Listed here are 12 crystals of space group P3m1 with their minimum direct gaps. These are calculated values, obtained with r2SCAN in VASP 6.6.1, not measurements. The crystal structures were relaxed beforehand with rVV10, a different method from the one used for the values here. Unlike the other columns, the mean atomic mass was not calculated but simply taken from the formula. Whether all of these crystals can be prepared is not something these calculations can answer. Some are known only from calculations.

| crystal | mean atomic mass (u) | minimum direct gap (eV) |
|---|---|---|
| WMoSeS3 | 75.8 | 0.95 |
| PtSO | 81.0 | 1.35 |
| Mo4Te7Se | 113.0 | 0.52 |
| GeSnSe2S2 | 68.9 | 0.85 |
| WMoTe3S | 115.8 | 0.69 |
| ScGe2SbSe5 | 78.5 | 0.78 |
| WMo3Se6S2 | 84.1 | 0.76 |
| W4Te7Se | 142.3 | 0.56 |
| ScGe2SbTe5 | 105.6 | 0.42 |
| HfSnSe2S2 | 86.5 | 1.52 |
| InGeBi3Te7 | 142.3 | 0.75 |
| ScGe2SbS5 | 52.5 | 0.97 |

Of the crystals listed, HfSnSe2S2 has the largest minimum direct gap, at 1.52 eV, and ScGe2SbTe5 has the smallest minimum direct gap, at 0.42 eV. As a rule, crystals with a larger minimum direct gap have a lower mean atomic mass, though the tendency is not strict. HfSnSe2S2 and GeSnSe2S2 show an exception. The minimum direct gap is larger for HfSnSe2S2 (1.52 eV, against 0.85 eV for GeSnSe2S2), yet the mean atomic mass of HfSnSe2S2 is higher: 86.5 u against 68.9 u. A mean minimum direct gap of 0.59 eV is found for the 5 crystals that contain tellurium, against 1.03 eV for all other crystals in the table.